**Volume per atom, bulk modulus and Debye temperature of crystals of space group P2/m**

The table holds calculated volume per atom, bulk modulus and Debye temperature of 8 crystals of space group P2/m. Method: MACE-MPA-0. Program: MACE.

| crystal | volume per atom (Å³) | bulk modulus (GPa) | elastic Debye temperature (K) |
|---|---|---|---|
| TaNbAs4 | 18.1 | 143.1 | 379.9 |
| GaInAg2O4 | 14.0 | 112.6 | 337.9 |
| TiTa5Ru6 | 15.8 | 241.9 | 345.5 |
| Fe3Co2Ni7 | 11.2 | 201.4 | 505.0 |
| Al8CoNi4Pt | 13.6 | 145.1 | 495.8 |
| NbCrMo2N4 | 9.9 | 340.1 | 674.3 |
| Ni2Pt3Ru5 | 13.9 | 279.4 | 409.1 |
| GeSn3O8 | 11.8 | 182.7 | 548.6 |

Sorted by volume per atom, the crystals show a mostly falling Debye temperature. A crystal with a larger volume per atom usually has a lower Debye temperature. Compare TaNbAs4 and GaInAg2O4. For TaNbAs4, the volume per atom is 18.1 Å³, for GaInAg2O4 it is 14.0 Å³. So the volume per atom of TaNbAs4 is larger. But the Debye temperature of TaNbAs4, 379.9 K, is higher than that of GaInAg2O4, 337.9 K. TaNbAs4 has the largest volume per atom in the table, 18.1 Å³. The smallest volume per atom belongs to NbCrMo2N4, with 9.9 Å³.